Densities of states near the Fermi level for crystals that contain carbon

For 11 crystals that contain carbon, I calculated the densities of states near the Fermi level with LDA, using SIESTA 5.4.2. The values are collected below. These values refer to structures relaxed beforehand with PBE+D3(BJ). The mean atomic mass follows from the formula alone and was not calculated.

```
crystal         mean atomic mass (u)  DOS within 0.2 eV of the Fermi level (states/eV per atom)
Ta4C3 (R-3m)                     109                                                       0.31
WSeC (Pmn2_1)                     92                                                       0.35
VBiC2 (P3m1)                      71                                                       0.49
Y2C2IBr (Cm)                      68                                                       0.28
TaPC2 (P3m1)                      59                                                       0.26
Nb4C3 (R-3m)                      58                                                       0.39
Zr4C3 (R-3m)                      57                                                       0.43
Nb2CS2 (P-3m1)                    52                                                       0.26
BeSiTeC (R3m)                     44                                                       0.18
SnC3 (Pmm2)                       39                                                       0.13
ZnSiCS (R3m)                      34                                                       0.23
```

Of the crystals listed, VBiC2 has the highest density of states near the Fermi level, at 0.49 states/eV per atom, while SnC3 has the lowest, at 0.13 states/eV per atom. On the whole, the density of states near the Fermi level follows the mean atomic mass: where the mean atomic mass is higher, the density of states near the Fermi level is usually higher too. One departure from the trend: Ta4C3 has a higher mean atomic mass than Zr4C3 (109 u versus 57 u), while its density of states near the Fermi level is lower (0.31 states/eV per atom versus 0.43 states/eV per atom). A comparison of Y2C2IBr with Nb4C3 also runs against the trend. With 68 u against 58 u, Y2C2IBr has the higher mean atomic mass, but its density of states near the Fermi level of 0.28 states/eV per atom is lower than that of Nb4C3, which is 0.39 states/eV per atom.